The Debye temperature, longitudinal speed of sound and elastic constant C33 given here for 9 crystals of space group P4/mmm are results of EAM calculations run in LAMMPS.

```
crystal     elastic Debye temperature (K)  longitudinal speed of sound (km/s)  C33 (GPa)
CuPt2W                             223.88                               3.741      216.4
Cu5Ag                              253.86                               4.035      164.6
Fe3Pd2Pt                           306.76                               4.634      204.0
Fe2CoNi4Pd                         369.41                               5.012      180.9
NiCu                               426.16                               5.229      198.2
Ni2PdPt                            289.84                               4.359      214.6
Ta5Mo3                             306.27                               4.675      304.8
TiTaW2                             339.16                               4.877      322.7
Co7Pd6Pt                           339.08                               4.997      230.7
```

The elastic constant C33 ranges from 164.6 GPa for Cu5Ag to 322.7 GPa for TiTaW2. No clear trend links the elastic constant C33 to the Debye temperature here.